# Density of states near the Fermi level and distance to the site's neighbours of point defects in crystals that contain platinum

Listed below are the density of states near the Fermi level and distance to the site's neighbours of 13 point defects in crystals that contain platinum. The values were calculated with VASP at the PBEsol level.

```
crystal	crystal structure	defect	DOS within 0.4 eV of the Fermi level (states/eV per atom)	mean distance to neighbours (Å)
Al2Pt	I4/mmm	Cu-doped, +1% biaxial strain in the (001) plane, cell of 24 atoms	0.391	2.5158
SrPtSb	P-6m2	25% Sn, +0.75% biaxial strain in the (0001) plane	0.501	2.6212
PdPtSi2	P2_1/m	12.5% Al, −2% biaxial strain in the (100) plane	0.216	2.6048
PtSi	Pnma	25% Ga	0.214	2.6335
FeCoNiPt	P2/m	12.5% Zn	0.980	2.6004
Al6NiPt3	P3m1	16.7% Hg	0.290	2.6353
HfPtTeSe3	–	16.7% P, sheet	0.171	2.4557
Fe6CoPt	P4/mmm	Au-doped, cell of 32 atoms	0.828	2.5363
PdPt3Si4	Pm	Au-doped, cell of 32 atoms	0.267	2.7019
PtAs	NiAs type	6.25% Ge	0.494	2.5815
AgAuPt2	P2/m	12.5% Ga	0.515	2.7763
PtBi2	P31m	Sn-doped, cell of 27 atoms	0.417	2.7331
Pt2SiGe	Pmma	25% Ga	0.150	2.5562
```

The distances to the site's neighbours range from 2.4557 Å for HfPtTeSe3 with 16.7% P to 2.7763 Å for AgAuPt2 with 12.5% Ga. The distances to the site's neighbours are not ordered in any evident manner by the densities of states near the Fermi level.